### Calculated formation energy and density for crystals that contain copper

Calculated values of the formation energy and density are reported for 13 crystals that contain copper. All calculations were performed with the unnamed plane-wave code at the PBE level.

\begin{tabular}{lrr}
\hline
crystal & formation energy (eV/atom) & density (g/cm³) \\
\hline
AlCuSiSe4 (Ama2) & -0.4046 & 4.29 \\
MnCuRh2F12 (P-1) & -1.7394 & 4.56 \\
Cs2AlCuBr6 (Fm-3m) & -1.2545 & 4.57 \\
Ti2GaCuO6 (P4/mmm) & -1.7030 & 4.74 \\
TaCu3S4 (P-43m) & -0.6292 & 4.85 \\
NbCu3Se4 (P-43m) & -0.5268 & 5.31 \\
YSc3Cu4 (Im-3m) & -0.2534 & 5.43 \\
NiCu2Te3 (P-6m2) & 0.0202 & 6.34 \\
Mn3Cu3SbP2 (P-6) & -0.0371 & 7.12 \\
Co3Cu5 (P-6m2) & 0.4157 & 8.14 \\
CuPd5Sn6 (P-3m1) & -0.4214 & 8.84 \\
NiCuAg4Ge2 (Pmm2) & 0.1163 & 9.02 \\
CuPt2Mo2 (I4mm) & -0.1721 & 14.50 \\
\hline
\end{tabular}

In most cases, the density is higher where the formation energy is higher. One counterexample is found in AlCuSiSe4, whose formation energy is higher than that of Ti2GaCuO6 (−0.4046 eV/atom against −1.7030 eV/atom) while its density is lower (4.29 g/cm³ against 4.74 g/cm³). Another deviation is observed for NiCu2Te3 relative to CuPd5Sn6. The formation energy of NiCu2Te3 is higher, at 0.0202 eV/atom compared with −0.4214 eV/atom, whereas its density is lower, at 6.34 g/cm³ compared with 8.84 g/cm³. The formation energies range from −1.7394 eV/atom for MnCuRh2F12 to 0.4157 eV/atom for Co3Cu5.